Below, 13 crystals of two elements are listed together with their minimum optical phonon frequency, density, minimum direct gap and maximum zone-centre phonon frequency without LO shift. All values were computed in the unnamed code with r2SCAN+D3(BJ).

\begin{tabular}{lrrrrr}
\hline
crystal & structure & min. optical phonon at Γ (cm⁻¹) & density (g/cm³) & minimum direct gap (eV) & max. phonon at Γ, no LO shift (cm⁻¹) \\
\hline
ZrSe2 & R3m & 81 & 5.4 & 1.103 & 253.12 \\
HfS2 & Fd-3m & 52 & 5.9 & 0.871 & 340.53 \\
PtS2 & CdI2 type & 307 & 7.7 & 1.041 & 345.72 \\
MoSe2 & R3m & 171 & 6.9 & 1.559 & 353.83 \\
WS2 & R3m & 300 & 7.6 & 1.978 & 439.22 \\
GeS2 & Ibam & 78 & 2.9 & 2.348 & 456.61 \\
La2O3 & Ia-3 & 75 & 5.9 & 4.058 & 518.00 \\
SnO2 & rutile & 113 & 6.9 & 1.844 & 771.73 \\
ZrO2 & P4\_2/mnm & 111 & 5.3 & 4.149 & 784.98 \\
SiO2 & CdI2 type & 568 & 3.6 & 7.583 & 864.38 \\
GeN2 & Pa-3 & 229 & 6.6 & 3.544 & 993.28 \\
SO2 & Aea2 & 67 & 2.0 & 3.603 & 1321.53 \\
H5C7 & P2\_1 & 29 & 1.3 & 2.986 & 3212.64 \\
\hline
\end{tabular}

Maximum zone-centre phonon frequency without LO shift and minimum direct gap are positively correlated in this set: crystals whose maximum zone-centre phonon frequency without LO shift is higher mostly have a larger minimum direct gap. H5C7 and ZrO2 run counter to this tendency. With 3212.64 cm⁻¹, H5C7 has a higher maximum zone-centre phonon frequency without LO shift than ZrO2 with 784.98 cm⁻¹, but a smaller minimum direct gap: 2.986 eV compared with 4.149 eV. SiO2 and HfS2 mark the two ends of the minimum direct gap range, at 7.583 eV and 0.871 eV respectively. The mean minimum direct gap is 4.247 eV for the 5 crystals that contain oxygen and 1.929 eV for all other crystals in the table.